### Films that contain tungsten compared by surface energy, work function and density of states near the Fermi level

Calculated values of surface energy, work function and density of states near the Fermi level for 16 films that contain tungsten follow. All runs used PBEsol in VASP.

\begin{tabular}{lrrrrr}
\hline
crystal & crystal structure & film & surface energy (J/m²) & work function (eV) & DOS within 0.2 eV of the Fermi level (states/eV per atom) \\
\hline
TaWO4(100) & Cmmm & 14.0 Å & 1.475 & 4.52 & 0.462 \\
WO2(110) & P4\_2/mnm & 7.0 Å & 1.642 & 5.39 & 0.416 \\
WMo2Si2Ge4(001) & C2/m & 6.2 Å & 1.709 & 4.53 & 0.676 \\
TaNbW2Si8(010) & Cmm2 & 12.0 Å & 2.427 & 4.35 & 0.464 \\
TaWMo2Si8(010) & Cmm2 & 7.9 Å & 2.481 & 4.42 & 0.456 \\
WMoSi4(001) & I4\_1/amd & 7.8 Å & 2.658 & 4.46 & 0.498 \\
VW2Si6(010) & Immm & 11.7 Å & 2.705 & 4.44 & 0.612 \\
W6C5(110) & C2/m & 4.4 Å & 2.746 & 4.34 & 0.545 \\
HfCoW(110) & Fmmm & 6.4 Å & 2.812 & 4.37 & 1.086 \\
Ni4W(110) & I4/m & 4.0 Å & 2.921 & 4.69 & 1.224 \\
HfWC(11-20) & P3m1 & 4.6 Å & 3.149 & 3.58 & 0.585 \\
WMo2(010) & Cmmm & 20.0 Å & 3.326 & 4.76 & 0.666 \\
NbW4(110) & I4/mmm & 9.0 Å & 3.355 & 4.77 & 0.700 \\
W2Mo5(001) & C2/m & 10.3 Å & 3.687 & 4.04 & 0.868 \\
WC(001) & Cmcm & 7.4 Å & 3.703 & 4.61 & 0.565 \\
TaW6(001) & C2/m & 21.1 Å & 4.104 & 4.15 & 0.503 \\
\hline
\end{tabular}

Knowing the work function of a crystal in this table says little about its surface energy. Averaged over the 3 crystals that contain carbon, the work function is 4.18 eV. The remaining crystals average 4.53 eV. The surface energy of TaWO4(100) is 1.475 J/m², that of WMoSi4(001) 2.658 J/m², although their work function is nearly the same (4.52 eV against 4.46 eV). The largest work function belongs to WO2(110), the smallest to HfWC(11-20).